## Calculated band gap, effective electron mass and mean nearest-neighbour distance of crystals that contain lanthanum

For this report I calculated the band gap, effective electron mass and mean nearest-neighbour distance of 8 crystals that contain lanthanum, using AM05 in VASP 6.6.1, and the results are gathered in the table below. The mean atomic mass in the table is not a calculated result, as it follows directly from the chemical formula.

\begin{tabular}{lrrrr}
\hline
crystal & band gap (eV) & electron mass (mₑ) & mean nearest-neighbour distance (Å) & mean atomic mass (u) \\
\hline
LaAlGa2O6 (R3) & 3.07 & 0.3 & 1.97 & 40.1 \\
LaYAl2O6 (Imm2) & 4.15 & 0.8 & 1.98 & 37.8 \\
LaLuAl2O6 (I-42m) & 3.86 & 0.7 & 1.98 & 46.4 \\
LaScAl2O6 (P4/mmm) & 1.98 & 0.7 & 2.00 & 33.4 \\
SrLa2TiO6 (R32) & 2.31 & 1.0 & 2.09 & 50.9 \\
LaAuO2 (Pnnm) & 2.17 & 0.4 & 2.11 & 92.0 \\
LaTaO4 (P-4m2) & 1.99 & 0.8 & 2.15 & 64.0 \\
La4Se3S2O2 (Amm2) & 1.03 & 0.4 & 2.54 & 80.8 \\
\hline
\end{tabular}

In this table there is no clear relationship between the band gap and the effective electron mass. Of the crystals in the table, SrLa2TiO6 has the largest effective electron mass (1.0 mₑ) and LaAlGa2O6 has the smallest effective electron mass (0.3 mₑ).